Overview of maximum zone-centre phonon frequency without LO shift and formation energy in crystals of two elements

UPET calculations at the PET-MAD-S 1.6 level provide the maximum zone-centre phonon frequency without LO shift and formation energy listed here for 18 crystals of two elements. Unlike the other columns, the mean atomic mass comes directly from the formula.

```json
[
  {"crystal": "ZrB2", "structure": "P6/mmm", "max. phonon at Γ, no LO shift (cm⁻¹)": 676, "formation energy (eV/atom)": -1.0739, "mean atomic mass (u)": 37.61},
  {"crystal": "TaN", "structure": "rock salt", "max. phonon at Γ, no LO shift (cm⁻¹)": 401, "formation energy (eV/atom)": -0.9797, "mean atomic mass (u)": 97.48},
  {"crystal": "TaN", "structure": "wurtzite", "max. phonon at Γ, no LO shift (cm⁻¹)": 704, "formation energy (eV/atom)": -0.9271, "mean atomic mass (u)": 97.48},
  {"crystal": "GaN", "structure": "zinc blende", "max. phonon at Γ, no LO shift (cm⁻¹)": 550, "formation energy (eV/atom)": -0.6740, "mean atomic mass (u)": 41.87},
  {"crystal": "Ta2Ru", "structure": "I4/mmm", "max. phonon at Γ, no LO shift (cm⁻¹)": 212, "formation energy (eV/atom)": -0.3234, "mean atomic mass (u)": 154.32},
  {"crystal": "Pt7Sn", "structure": "Fm-3m", "max. phonon at Γ, no LO shift (cm⁻¹)": 190, "formation energy (eV/atom)": -0.1963, "mean atomic mass (u)": 185.53},
  {"crystal": "AlRu3", "structure": "Immm", "max. phonon at Γ, no LO shift (cm⁻¹)": 389, "formation energy (eV/atom)": -0.1419, "mean atomic mass (u)": 82.55},
  {"crystal": "LiAg3", "structure": "Cu3Au type", "max. phonon at Γ, no LO shift (cm⁻¹)": 301, "formation energy (eV/atom)": -0.1130, "mean atomic mass (u)": 82.64},
  {"crystal": "Ti3W4", "structure": "Fmmm", "max. phonon at Γ, no LO shift (cm⁻¹)": 213, "formation energy (eV/atom)": -0.0420, "mean atomic mass (u)": 125.57},
  {"crystal": "WAs2", "structure": "Cmc2_1", "max. phonon at Γ, no LO shift (cm⁻¹)": 288, "formation energy (eV/atom)": -0.0294, "mean atomic mass (u)": 111.23},
  {"crystal": "Mg2Pb", "structure": "CdI2 type", "max. phonon at Γ, no LO shift (cm⁻¹)": 249, "formation energy (eV/atom)": -0.0230, "mean atomic mass (u)": 85.27},
  {"crystal": "NbMo5", "structure": "Cmmm", "max. phonon at Γ, no LO shift (cm⁻¹)": 223, "formation energy (eV/atom)": -0.0216, "mean atomic mass (u)": 95.44},
  {"crystal": "InAg7", "structure": "Fm-3m", "max. phonon at Γ, no LO shift (cm⁻¹)": 160, "formation energy (eV/atom)": -0.0030, "mean atomic mass (u)": 108.74},
  {"crystal": "Al3Ag", "structure": "P-6m2", "max. phonon at Γ, no LO shift (cm⁻¹)": 319, "formation energy (eV/atom)": -0.0018, "mean atomic mass (u)": 47.20},
  {"crystal": "Si3Ge7", "structure": "Cm", "max. phonon at Γ, no LO shift (cm⁻¹)": 469, "formation energy (eV/atom)": 0.0029, "mean atomic mass (u)": 59.27},
  {"crystal": "Al3W2", "structure": "I4/mmm", "max. phonon at Γ, no LO shift (cm⁻¹)": 348, "formation energy (eV/atom)": 0.0578, "mean atomic mass (u)": 89.73},
  {"crystal": "SnPb3", "structure": "P-4m2", "max. phonon at Γ, no LO shift (cm⁻¹)": 148, "formation energy (eV/atom)": 0.1481, "mean atomic mass (u)": 185.08},
  {"crystal": "Si7C", "structure": "P3m1", "max. phonon at Γ, no LO shift (cm⁻¹)": 749, "formation energy (eV/atom)": 0.2402, "mean atomic mass (u)": 26.08}
]
```

Maximum zone-centre phonon frequency without LO shift ranges from 148 cm⁻¹ for SnPb3 to 749 cm⁻¹ for Si7C. The table shows a tendency for a higher maximum zone-centre phonon frequency without LO shift to go along with a lower mean atomic mass. One exception is TaN (wurtzite): its maximum zone-centre phonon frequency without LO shift is higher than that of Al3Ag (704 cm⁻¹ against 319 cm⁻¹), yet its mean atomic mass is higher (97.48 u against 47.20 u).